The following table reports calculated elastic constant C12, volume per atom and elastic constant C11 for 10 crystals that contain titanium, obtained with PBE+D3(BJ) in the unnamed code.

| crystal | structure | C12 (GPa) | volume per atom (Å³) | C11 (GPa) |
|---|---|---|---|---|
| Ti4Te3Se3S2 | P3m1 | 49.95 | 22.3 | 72.24 |
| TiTeS | P6_3mc | 43.13 | 22.3 | 79.64 |
| Hf2TiSe6 | P-3m1 | 21.97 | 23.0 | 114.13 |
| TiSe2 | CdI2 type | 26.00 | 20.5 | 117.65 |
| ZrTiSe2S2 | P3m1 | 23.51 | 21.1 | 117.69 |
| TiSeS | P3m1 | 26.53 | 19.4 | 125.13 |
| TiSnS4 | P-3m1 | 32.05 | 20.5 | 138.90 |
| HfTiS4 | P-3m1 | 27.54 | 20.0 | 146.80 |
| TiPtS4 | P-3m1 | 44.54 | 18.2 | 164.08 |
| TiNbS4 | P-6m2 | 56.18 | 18.5 | 171.47 |

The volume per atom ranges from 18.2 Å³ for TiPtS4 to 23.0 Å³ for Hf2TiSe6. A higher elastic constant C11 is, for most of the crystals, accompanied by a smaller volume per atom. This trend is not without exceptions. Hf2TiSe6 has a higher elastic constant C11 than Ti4Te3Se3S2 (114.13 GPa against 72.24 GPa), yet its volume per atom is larger (23.0 Å³ against 22.3 Å³).